The table below gives the bulk modulus, elastic constant C33 and shear modulus of 8 crystals of space group R-3m, all calculated with GFN1-xTB in tblite.

| crystal | bulk modulus (GPa) | C33 (GPa) | shear modulus (GPa) |
|---|---|---|---|
| SiC4 | 335 | 830.7 | 244 |
| Ti4MoC5 | 235 | 372.8 | 128 |
| SiC | 197 | 459.8 | 125 |
| Si3Sn | 82 | 132.2 | 33 |
| Cu2ICl | 74 | 97.7 | 25 |
| CuAg3I4 | 62 | 82.7 | 19 |
| ZnPb6Se7 | 71 | 92.3 | 15 |
| SiSn4 | 58 | 85.3 | 7 |

At one end of the range stands SiC4, with an elastic constant C33 of 830.7 GPa. At the other stands CuAg3I4, with 82.7 GPa. As a rule, though not without exceptions, the crystals whose elastic constant C33 is higher also have the higher bulk modulus. The tendency does not hold for SiC and Ti4MoC5. With an elastic constant C33 of 459.8 GPa, SiC exceeds Ti4MoC5 (372.8 GPa), while its bulk modulus of 197 GPa is lower than the 235 GPa of Ti4MoC5. Splitting the table gives a mean elastic constant C33 of 554.4 GPa for the 3 crystals that contain carbon and of 98.0 GPa for all others.